The table below lists density, volume per atom and minimum direct gap for 15 crystals that contain hafnium. All values were calculated at the optB88-vdW level with CP2K.

```
crystal       structure  density (g/cm³)  volume per atom (Å³)  minimum direct gap (eV)
ZrHfS4             C2/m             4.97                22.177                    0.829
HfSiGe3SnN8          Pm             5.70                13.637                    1.416
HfS2             P6_3mc             5.96                22.549                    1.945
Hf2TiSe3S3         P3m1             5.98                22.751                    0.263
CsRbHf2Cu2N4      I-42m             6.58                19.129                    0.841
Hf2TiSiO8         I-4m2             6.78                11.448                    3.595
Sr2HfSnO6          C2/m             6.86                13.764                    3.903
Ba2HfO4          I4/mmm             7.23                16.976                    3.744
HfSnO4             Cmmm             7.92                12.615                    2.131
BaZrHfPbO6         Pmmm             7.99                14.752                    3.605
Hf3SiO8            Immm             8.46                11.308                    2.782
Hf3GeO8            Immm             8.60                11.840                    2.115
HfO2           P4_2/nmc            10.53                11.064                    4.914
Hf3N4             Fd-3m            10.71                13.102                    1.238
HfO2           fluorite            10.85                10.741                    4.033
```

A higher density mostly goes with a smaller volume per atom in this set. The tendency does not hold for BaZrHfPbO6 compared with Hf2TiSiO8. With a higher density (7.99 g/cm³, against 6.78 g/cm³ for Hf2TiSiO8), BaZrHfPbO6 has a larger volume per atom, 14.752 Å³ against 11.448 Å³.

BaZrHfPbO6 occupies more volume per atom than Hf2TiSiO8 and is still denser. The heavier atoms explain this: mean atomic mass 71.02 u against 46.74 u, with density equal to mean atomic mass divided by volume per atom. A further exception is CsRbHf2Cu2N4. Its density is higher than that of HfSiGe3SnN8 (6.58 g/cm³ against 5.70 g/cm³), yet its volume per atom is larger (19.129 Å³ against 13.637 Å³). The higher density of CsRbHf2Cu2N4 compared with HfSiGe3SnN8 comes from the mean atomic mass: 75.85 u for CsRbHf2Cu2N4, 46.80 u for HfSiGe3SnN8. This more than offsets the larger volume per atom of CsRbHf2Cu2N4. Of the crystals listed, Hf2TiSe3S3 has the largest volume per atom, at 22.751 Å³, and HfO2 (fluorite) the smallest, at 10.741 Å³. Averaged over the 3 crystals that contain sulfur, the volume per atom is 22.492 Å³, against 13.365 Å³ for the remaining crystals.